**Maximum zone-centre phonon frequency without LO shift, minimum direct gap, density and elastic constant C13 for crystals of space group I4/mmm**

This page gathers maximum zone-centre phonon frequency without LO shift, minimum direct gap, density and elastic constant C13 for 10 crystals of space group I4/mmm. None of these numbers are measured. They come from PBEsol calculations run in VASP 6.6.1.

| crystal | max. phonon at Γ, no LO shift (cm⁻¹) | minimum direct gap (eV) | density (g/cm³) | C13 (GPa) |
|---|---|---|---|---|
| BaLi2Ta2O7 | 779.5 | 2.478 | 7.21 | 65 |
| Sc2AlInN4 | 556.9 | 0.823 | 5.47 | 134 |
| Cu2CN2 | 1973.3 | 1.270 | 4.67 | 112 |
| Mg4ZnO5 | 629.5 | 3.606 | 4.28 | 105 |
| Ca2ZnN2 | 679.3 | 1.009 | 3.67 | 44 |
| C | 1328.8 | 4.516 | 3.36 | 69 |
| Rb2K2Br2O | 260.9 | 0.947 | 3.10 | 7 |
| K3BrCl2 | 144.1 | 4.669 | 2.31 | 6 |
| Li2As2C | 1046.9 | 0.656 | 2.22 | 15 |
| Li2P2C | 1238.1 | 0.897 | 1.24 | 19 |

If you compare pairs of crystals, the one with the higher elastic constant C13 mostly also has the higher density. Not every pair follows this. For Cu2CN2 the elastic constant C13 is 112 GPa and the density is 4.67 g/cm³. For BaLi2Ta2O7 they are 65 GPa and 7.21 g/cm³. So the higher elastic constant C13 here comes with the lower density.

The elastic constant C13 ranges from 6 GPa for K3BrCl2 up to 134 GPa for Sc2AlInN4. Taking only the 3 crystals that contain nitrogen, the mean elastic constant C13 comes to 97 GPa. The rest of the table gives 41 GPa.